Computed band gap, mean nearest-neighbour distance and effective hole mass across single layers that contain selenium

For 6 single layers that contain selenium, the band gap, mean nearest-neighbour distance and effective hole mass were calculated with PBEsol using CP2K, and the table gives the results.

| crystal | band gap (eV) | mean nearest-neighbour distance (Å) | hole mass (mₑ) |
|---|---|---|---|
| Pt2Sn2Se5S3 | 0.78 | 2.49 | 0.4 |
| Pt2Sn2Se7S | 0.80 | 2.52 | 0.4 |
| WMoSe4 | 1.54 | 2.53 | 0.5 |
| WMoSe3S | 1.63 | 2.46 | 0.5 |
| Mo3Se2S4 | 1.74 | 2.43 | 0.6 |
| WMoSeS3 | 1.80 | 2.42 | 0.5 |

At 1.80 eV, the band gap of WMoSeS3 is the largest in the set, and at 0.78 eV, that of Pt2Sn2Se5S3 is the smallest. In most pairs, the crystal with the larger band gap also has the larger effective hole mass. Compare WMoSeS3 with Mo3Se2S4: the band gap is 1.80 eV against 1.74 eV, while the effective hole mass is 0.5 mₑ against 0.6 mₑ, so WMoSeS3 has the smaller effective hole mass despite the larger band gap. The 3 crystals that contain tungsten have a mean band gap of 1.66 eV, the others one of 1.11 eV.